Volume per atom, density and formation energy in a set of crystals that contain germanium

The table below lists the volume per atom, density and formation energy of 18 crystals that contain germanium, calculated with MACE-MPA-0 in MACE. Mean atomic masses are also listed. They follow from the formula of each crystal rather than from the calculations.

```
crystal                volume per atom (Å³)  density (g/cm³)  mean atomic mass (u)  formation energy (eV/atom)
Ni6Ge2P (P-62m)                      11.796              8.3                  58.7                       -0.40
CoIr5Si2Ge (Pm)                      13.729             15.4                 127.6                       -0.28
Ti2GeSnO8 (Pmmm)                     10.962              5.2                  34.6                       -2.46
SiGe3Sn2N8 (C2)                      12.585              5.6                  42.5                       -0.11
Pt2SiGe (Pmc2_1)                     15.963             12.8                 122.7                       -0.57
HfGe2SnO6 (P4/mmm)                   13.581              6.6                  53.8                       -1.73
V4GeSn3 (Cm)                         19.457              6.7                  79.1                        0.23
Sc2Ge2O7 (C2/c)                      12.846              4.1                  31.6                       -2.71
NiGe (P2_13)                         12.977              8.4                  65.7                       -0.19
GeO2 (Pccn)                          16.551              3.5                  34.9                       -1.74
MnCoNiGe (F-43m)                     12.061              8.4                  61.3                       -0.23
SrGe2 (P6/mmm)                       26.667              4.8                  77.6                       -0.44
GeSn2C2 (R3m)                        17.023              6.5                  66.8                        0.69
Li4Ti2SiGeO10 (P-4m2)                10.903              3.3                  21.3                       -2.67
Li8GeSnO8 (Amm2)                     10.589              3.3                  20.8                       -2.04
ZrHf4GeO12 (I222)                    23.010              4.3                  59.4                       -3.12
Ti2Si3Ge (C2)                        14.526              4.8                  42.1                       -0.50
Mg2GeSnO6 (C2/m)                     10.395              5.4                  33.6                       -2.11
```

Among the entries, GeSn2C2 has the highest formation energy, at 0.69 eV/atom, and ZrHf4GeO12 has the lowest formation energy, at -3.12 eV/atom. The data suggest that density and formation energy are linked, in the sense that a higher formation energy is mostly found together with a higher density. Against this tendency, Pt2SiGe has a higher density than SiGe3Sn2N8 (12.8 g/cm³ and 5.6 g/cm³) but a lower formation energy (-0.57 eV/atom and -0.11 eV/atom). With a density of 6.6 g/cm³, HfGe2SnO6 is nearly matched by V4GeSn3 (6.7 g/cm³) in this respect, yet the formation energy differs markedly, being -1.73 eV/atom for HfGe2SnO6 and 0.23 eV/atom for V4GeSn3. A comparison of group means shows that the 8 crystals that contain oxygen average -2.32 eV/atom in formation energy, and the others -0.18 eV/atom.